**Calculated change in volume per atom, distance to the site's neighbours and density of states near the Fermi level of point defects in crystals that contain niobium**

Here we compare 12 point defects in crystals that contain niobium in terms of their change in volume per atom, distance to the site's neighbours and density of states near the Fermi level. The values were computed with PBEsol, using VASP.

```
crystal	crystal structure	defect	change in volume (%)	mean distance to neighbours (Å)	DOS within 0.4 eV of the Fermi level (states/eV per atom)
TaNb2N3	Amm2	16.7% S	7.4	2.34	0.19
Ba2NbFeO6	P4/mmm	8.33% F	1.3	2.16	0.25
Nb4InC3	P6_3/mmc	4.17% Zr	0.5	2.28	0.26
Ta2NbC3	P-3m1	P-doped, cell of 24 atoms	3.7	2.41	0.34
Zr2TaNbN4	Pmm2	12.5% Sc	-0.4	2.26	0.34
NbC	rock salt	Hf-doped, cell of 32 atoms	0.6	2.24	0.36
TaNbB2	Amm2	12.5% Cl	4.6	2.33	0.39
Ta6NbC7	R-3m	14.3% Si	7.7	2.79	0.41
NbP	WC type	25% Cr, +1.5% biaxial strain in the (0001) plane	-3.7	2.46	0.43
NbW2Mo	P2/m	25% Hf, +1% biaxial strain in the (001) plane	0.4	2.79	0.49
TaNbCo6	P4/mmm	Mo-doped, cell of 32 atoms	-0.5	2.50	1.02
Nb3Al	Pm-3n	25% Zn	-0.4	2.88	1.26
```

As a rule, crystals with a larger distance to the site's neighbours also tend to have a higher density of states near the Fermi level, though the tendency is not strict. Compare TaNb2N3 with 16.7% S with Hf-doped NbC. Although TaNb2N3 with 16.7% S has the larger distance to the site's neighbours (2.34 Å versus 2.24 Å), its density of states near the Fermi level of 0.19 states/eV per atom is lower than that of Hf-doped NbC, which is 0.36 states/eV per atom. Of the crystals in the table, Nb3Al with 25% Zn has the highest density of states near the Fermi level, at 1.26 states/eV per atom, and TaNb2N3 with 16.7% S the lowest, at 0.19 states/eV per atom.